## Table of point defects in crystals that contain arsenic with change in volume per atom and distance to the site's neighbours

Below are 8 point defects in crystals that contain arsenic. Their change in volume per atom and distance to the site's neighbours were calculated with PBEsol. The program was Quantum ESPRESSO.

| crystal | crystal structure | defect | change in volume (%) | mean distance to neighbours (Å) |
|---|---|---|---|---|
| Al3Sb2As | P3m1 | 25% Ge | -3.30 | 2.5213 |
| NbAs | I4_1md | 10% Mo | -0.91 | 2.5804 |
| AlIn3As4 | R3m | 25% Si | -0.74 | 2.5685 |
| TaNb3As2P2 | Pmm2 | 25% S | -0.34 | 2.5271 |
| CaFe2As2 | I4/mmm | Co-doped, cell of 25 atoms | -0.16 | 2.3028 |
| GaIn2As2P | P3m1 | Pb-doped, cell of 24 atoms | 1.72 | 2.7172 |
| In2AsP | P-4m2 | 12.5% Pb | 2.88 | 2.7123 |
| B4AsN3 | Pmm2 | 6.25% Ge | 4.64 | 1.8804 |

The distance to the site's neighbours does not tell us much about the change in volume per atom here. No crystal in the table has a distance to the site's neighbours above that of Pb-doped GaIn2As2P, which is 2.7172 Å. No crystal has one below that of B4AsN3 with 6.25% Ge, which is 1.8804 Å.